The table below lists density of states near the Fermi level and work function for 6 films that contain iridium, all calculated with PBE in CP2K 2026.2. The structures used here had already been relaxed with PBEsol.

| crystal | crystal structure | film | DOS within 0.2 eV of the Fermi level (states/eV per atom) | work function (eV) |
|---|---|---|---|---|
| Ni2PtIrSi4(010) | – | 12 Å, Ir at the surface | 0.360 | 4.9 |
| PtIr(11-20) | R-3m | 5.5 Å | 1.754 | 5.3 |
| TiIrSi2(010) | Pmc2_1 | 9.3 Å | 0.692 | 4.9 |
| Cu5Ir(100) | C2/m | 12.5 Å | 0.543 | 5.1 |
| PdIr(10-11) | R-3m | 4.7 Å | 1.397 | 5.2 |
| Al3Cu2Ir(100) | Cmmm | 8.4 Å | 0.267 | 4.8 |

The highest density of states near the Fermi level in the table belongs to PtIr(11-20) (1.754 states/eV per atom), the lowest to Al3Cu2Ir(100) (0.267 states/eV per atom). There is a clear tendency in the table for a larger work function to come with a higher density of states near the Fermi level. The tendency does not hold for Cu5Ir(100) and TiIrSi2(010). The work function is 5.1 eV for Cu5Ir(100) and 4.9 eV for TiIrSi2(010), while the density of states near the Fermi level is 0.543 states/eV per atom and 0.692 states/eV per atom respectively, so the density of states near the Fermi level of Cu5Ir(100) is lower.